Below, 8 films with (110) faces are compared by their minimum direct gap and ionisation energy, each calculated with PBE+D3 as implemented in SIESTA 5.4.2. Before these calculations, all structures were relaxed with PBEsol.

```
crystal	crystal structure	film	minimum direct gap (eV)	ionisation energy (eV)
AlAs(110)	zinc blende	18.1 Å	1.53	5.23
LuPO4(110)	I4_1/amd	4.8 Å	4.36	7.30
Ag3IBr2(110)	I4/mmm	5.8 Å	2.37	5.48
Cs2InAgF6(110)	Fm-3m	12.7 Å	2.29	5.79
SiO2(110)	rutile	11.9 Å	3.76	7.97
CsSrCl3(110)	Cmcm	12.4 Å	4.98	6.46
MgO(110)	rock salt	11.9 Å	2.19	4.35
MgZnO2(110)	P4/mmm	6.4 Å	2.79	4.44
```

Broadly, crystals with a larger minimum direct gap also tend to have a higher ionisation energy. Still, there are departures from the trend, such as CsSrCl3(110) and SiO2(110). Here CsSrCl3(110) has the larger minimum direct gap, at 4.98 eV against 3.76 eV, while its ionisation energy is lower, at 6.46 eV against 7.97 eV. The highest ionisation energy in the table belongs to SiO2(110) (7.97 eV), and the lowest to MgO(110) (4.35 eV).